# Substitution energy, change in volume per atom and distance to the site's neighbours of bismuth-doped crystals

The following 16 bismuth-doped crystals are listed with their substitution energy, change in volume per atom and distance to the site's neighbours, as calculated in VASP with LDA.

```
crystal     crystal structure                                                               defect  substitution energy (eV)  change in volume (%)  mean distance to neighbours (Å)
HfNbN2                  P-3m1                                           Bi-doped, cell of 32 atoms                      6.52                  3.05                             2.39
Zr4CdSnC2               P-6m2                                           Bi-doped, cell of 32 atoms                      0.46                  0.39                             3.20
Zn2CdSe3                 P3m1                                           Bi-doped, cell of 24 atoms                      2.53                  2.05                             2.71
SiGe                    P-3m1                                           Bi-doped, cell of 32 atoms                      1.59                  2.39                             2.64
Cu4SeO                  P-43m                                           Bi-doped, cell of 24 atoms                      1.65                 -0.50                             2.52
GeSn3O8                  Immm                                           Bi-doped, cell of 24 atoms                      3.01                  3.29                             2.15
ZnCdTe2                 P-4m2                                           Bi-doped, cell of 32 atoms                      2.11                  3.11                             3.02
Ge6SnPb                  P3m1                                           Bi-doped, cell of 32 atoms                      0.67                  2.50                             2.79
Si5GeN8                   I-4                                           Bi-doped, cell of 28 atoms                      6.30                  5.95                             2.18
Si11Ge                   P3m1                                           Bi-doped, cell of 48 atoms                      1.59                  1.28                             2.60
Si2Ge                    P3m1                                           Bi-doped, cell of 36 atoms                      1.64                  1.67                             2.63
InMo3Se3               P6_3/m                                           Bi-doped, cell of 28 atoms                      1.52                 -2.15                             3.30
SiGeSn2O8                C2/m                                           Bi-doped, cell of 36 atoms                      3.54                  2.38                             2.15
Hg3Te2Se                 P3m1                                           Bi-doped, cell of 24 atoms                      1.07                  1.78                             2.79
SrLi2GeS4               I-42m  Bi-doped, +0.8% biaxial strain in the (001) plane, cell of 32 atoms                      2.24                  2.00                             2.53
Ga2InSbAs2               P3m1                                           Bi-doped, cell of 24 atoms                      0.47                  0.91                             2.65
```

Of the crystals listed, Bi-doped HfNbN2 has the highest substitution energy and Bi-doped Zr4CdSnC2 the lowest. The table shows a tendency toward a lower substitution energy in crystals with a larger distance to the site's neighbours. Against the tendency: distance to the site's neighbours 2.71 Å for Bi-doped Zn2CdSe3 and 2.60 Å for Bi-doped Si11Ge, substitution energy 2.53 eV and 1.59 eV. The substitution energy of Bi-doped Zn2CdSe3 is thus higher despite its larger distance to the site's neighbours. Although Bi-doped Si5GeN8 and Bi-doped SiGeSn2O8 are nearly equal in distance to the site's neighbours, at 2.18 Å and 2.15 Å, their substitution energy differs clearly, at 6.30 eV and 3.54 eV. The defects are neutral. Energies refer to atoms exchanged with the pure elements.